For 7 crystals that contain nitrogen, the maximum zone-centre phonon frequency without LO shift and elastic constant C11 were calculated with MACE-MPA-0 in MACE, and the results are collected below.

```
crystal,"max. phonon at Γ, no LO shift (cm⁻¹)",C11 (GPa)
V4MoN5 (R-3m),421.24,387
Nb4CS2N (P-3m1),444.36,252
ZrCr4N5 (R-3m),462.84,320
ZrCrCN (P4/mmm),548.78,469
Zr2HfCrN4 (P4mm),593.57,408
NbMo7N8 (P3m1),635.91,487
Hf3Ge3N8 (P-6),680.34,121
```

Among these crystals, V4MoN5 has the lowest maximum zone-centre phonon frequency without LO shift, 421.24 cm⁻¹, and Hf3Ge3N8 the highest, 680.34 cm⁻¹. For these crystals, there is no evident connection between the maximum zone-centre phonon frequency without LO shift and the elastic constant C11.